Calculated maximum zone-centre phonon frequency without LO shift and shear modulus of crystals of space group Pmmm

The table below lists the maximum zone-centre phonon frequency without LO shift and shear modulus of 10 crystals of space group Pmmm, all calculated with PET-MAD-S 1.6 in UPET.

| crystal | max. phonon at Γ, no LO shift (cm⁻¹) | shear modulus (GPa) |
|---|---|---|
| Ti2SiGe | 376.2 | 32.94 |
| Cd2Sn2Te3S | 155.7 | 25.85 |
| Mg2Sn2Te3S | 238.3 | 29.34 |
| CsKCa2As2 | 208.5 | 13.24 |
| CdGeB4 | 743.8 | 45.51 |
| Y2ScInN4 | 597.9 | 117.20 |
| LiCdAu2Pt4 | 394.9 | 42.54 |
| Ti2ZnSi | 333.4 | 48.89 |
| Ta3MoC4 | 641.2 | 136.29 |
| RbPbIBrCl | 138.7 | 8.28 |

The maximum zone-centre phonon frequency without LO shift is highest for CdGeB4 (743.8 cm⁻¹) and lowest for RbPbIBrCl (138.7 cm⁻¹). As a rule, though not without exceptions, the crystals whose maximum zone-centre phonon frequency without LO shift is higher also have a higher shear modulus. Not every pair follows this pattern. Compare CdGeB4 and Y2ScInN4: CdGeB4 has the higher maximum zone-centre phonon frequency without LO shift, 743.8 cm⁻¹ to 597.9 cm⁻¹, and still its shear modulus, 45.51 GPa, is lower than the 117.20 GPa of Y2ScInN4.